The table below lists the formation energy, lattice parameter b, lattice parameter a and band gap of 11 crystals of space group Aem2, all of which were calculated with HSE06 in VASP. The calculations leave open whether each crystal can be made in practice, and some of them exist only on paper.

```json
[
  {"crystal": "ZnCu2GeS4", "formation energy (eV/atom)": -0.57, "b (Å)": 7.572, "a (Å)": 7.57, "band gap (eV)": 1.76},
  {"crystal": "ZnBeGeSnP4", "formation energy (eV/atom)": -0.22, "b (Å)": 7.656, "a (Å)": 7.66, "band gap (eV)": 1.22},
  {"crystal": "Zn2GaAgS4", "formation energy (eV/atom)": -0.75, "b (Å)": 7.663, "a (Å)": 7.75, "band gap (eV)": 1.89},
  {"crystal": "CdCu2GeS4", "formation energy (eV/atom)": -0.50, "b (Å)": 7.696, "a (Å)": 7.72, "band gap (eV)": 1.46},
  {"crystal": "Mg2AlAgS4", "formation energy (eV/atom)": -1.20, "b (Å)": 7.881, "a (Å)": 7.89, "band gap (eV)": 2.77},
  {"crystal": "MgGa2SiAs4", "formation energy (eV/atom)": -0.40, "b (Å)": 7.986, "a (Å)": 8.03, "band gap (eV)": 1.08},
  {"crystal": "MgIn2SnAs4", "formation energy (eV/atom)": -0.38, "b (Å)": 8.579, "a (Å)": 8.58, "band gap (eV)": 0.68},
  {"crystal": "Zn2AlCuTe4", "formation energy (eV/atom)": -0.55, "b (Å)": 8.611, "a (Å)": 8.62, "band gap (eV)": 1.82},
  {"crystal": "CdCu2SiTe4", "formation energy (eV/atom)": -0.29, "b (Å)": 8.620, "a (Å)": 8.66, "band gap (eV)": 1.23},
  {"crystal": "Cu2HgSnTe4", "formation energy (eV/atom)": -0.27, "b (Å)": 8.812, "a (Å)": 8.83, "band gap (eV)": 0.47},
  {"crystal": "MgAg2SnTe4", "formation energy (eV/atom)": -0.43, "b (Å)": 9.212, "a (Å)": 9.18, "band gap (eV)": 0.83}
]
```

On the whole, the lattice parameter a is larger where the lattice parameter b is larger, even if not every pair of crystals follows this pattern. Not all crystals follow the trend, as CdCu2GeS4 and Zn2GaAgS4 show. The lattice parameter b is larger for CdCu2GeS4 (7.696 Å versus 7.663 Å), but the lattice parameter a of CdCu2GeS4, 7.72 Å, is smaller than that of Zn2GaAgS4, 7.75 Å. For the 4 crystals that contain tellurium, the mean lattice parameter a is 8.82 Å, and for all other crystals in the table it is 7.89 Å.